For 17 crystals of space group P3m1, the elastic constant C12, Debye temperature and elastic constant C33 were calculated with PBEsol, using Quantum ESPRESSO. The values are given in the table below.

| crystal | C12 (GPa) | elastic Debye temperature (K) | C33 (GPa) |
|---|---|---|---|
| AlNiCu | 109.45 | 431 | 307.72 |
| AlCuAg | 100.97 | 315 | 222.83 |
| Zn2SeS | 54.55 | 305 | 137.24 |
| Zn2CdS3 | 49.98 | 294 | 132.20 |
| Zn4TeS3 | 49.89 | 304 | 131.34 |
| AlGeP | 48.75 | 444 | 161.10 |
| Hg2SeS | 48.18 | 152 | 87.72 |
| Cd2SeS | 47.77 | 195 | 88.50 |
| MgZn5Se6 | 46.95 | 262 | 111.01 |
| ScAlAs2 | 46.90 | 214 | 92.56 |
| AlIn2AsP2 | 46.34 | 317 | 129.81 |
| AlIn2As3 | 41.20 | 272 | 115.84 |
| AlGa2SbAs2 | 40.43 | 307 | 125.77 |
| Hg6Te3Se2S | 40.30 | 136 | 76.46 |
| CaMg2AsP | 38.04 | 436 | 93.11 |
| MgHg2Te3 | 32.86 | 142 | 61.33 |
| AlIn2Sb3 | 31.46 | 217 | 87.09 |

Of the crystals listed, AlNiCu has the highest elastic constant C33, at 307.72 GPa, and MgHg2Te3 the lowest, at 61.33 GPa. For most entries, a higher elastic constant C33 is accompanied by a higher Debye temperature. This does not hold for Zn2CdS3 and CaMg2AsP. The elastic constant C33 of Zn2CdS3 is higher (132.20 GPa against 93.11 GPa), but its Debye temperature is lower (294 K against 436 K). Similarly, the tendency is not reproduced in the comparison of Zn2SeS with AlIn2AsP2. Of the two, Zn2SeS has the higher elastic constant C33 (137.24 GPa, compared with 129.81 GPa for AlIn2AsP2), while its Debye temperature (305 K) is lower than that of AlIn2AsP2 (317 K). The elastic constant C33 is nearly the same for ScAlAs2 and CaMg2AsP, at 92.56 GPa and 93.11 GPa. Their Debye temperature, however, is 214 K and 436 K. Along Zn2SeS 137.24 GPa, Cd2SeS 88.50 GPa, Hg2SeS 87.72 GPa, where only one element moves down its group, each step is accompanied by a fall in the elastic constant C33. For the 3 crystals that contain mercury, the mean elastic constant C33 is 75.17 GPa. For the remaining crystals it is 138.29 GPa.